Calculated distance to the site's neighbours, change in volume per atom and substitution energy of point defects in crystals that contain antimony

The following table holds results for 9 point defects in crystals that contain antimony, namely their distance to the site's neighbours, change in volume per atom and substitution energy. These were computed with PBEsol in VASP.

\begin{tabular}{lrrrrr}
\hline
crystal & crystal structure & defect & mean distance to neighbours (Å) & change in volume (\%) & substitution energy (eV) \\
\hline
FeSb & Cmcm & P-doped, cell of 32 atoms & 2.343 & -1.9 & -0.41 \\
Al2SbP & P-4m2 & Si-doped, cell of 32 atoms & 2.421 & -1.6 & 0.96 \\
YSb & zinc blende & Zr-doped, cell of 32 atoms & 2.789 & -1.3 & 1.59 \\
LuNiSb & half-Heusler & Hf-doped, cell of 24 atoms & 2.579 & -1.1 & 0.69 \\
K3SbSe4 & R3c & S-doped, cell of 32 atoms & 2.354 & -0.5 & -0.11 \\
Al2GaSb3 & Imm2 & Sn-doped, cell of 30 atoms & 2.630 & 0.0 & 0.83 \\
AlInSbP & P-4m2 & S-doped, cell of 32 atoms & 2.496 & 0.2 & -0.10 \\
SrMgCuSb2 & P3m1 & Te-doped, cell of 30 atoms & 2.932 & 0.6 & -1.39 \\
InSb & zinc blende & Ca-doped, cell of 32 atoms & 3.006 & 1.3 & -0.22 \\
\hline
\end{tabular}

In this table, a larger change in volume per atom mostly goes along with a larger distance to the site's neighbours. This does not hold for S-doped AlInSbP and Zr-doped YSb. Although S-doped AlInSbP has the larger change in volume per atom of the two (0.2 % against -1.3 %), its distance to the site's neighbours is smaller, at 2.496 Å against 2.789 Å. At 1.3 %, the change in volume per atom of Ca-doped InSb is the largest in this set, while P-doped FeSb has the smallest change in volume per atom, -1.9 %. The energies listed are those of neutral defects, with atoms added or removed by exchange with the pure elements.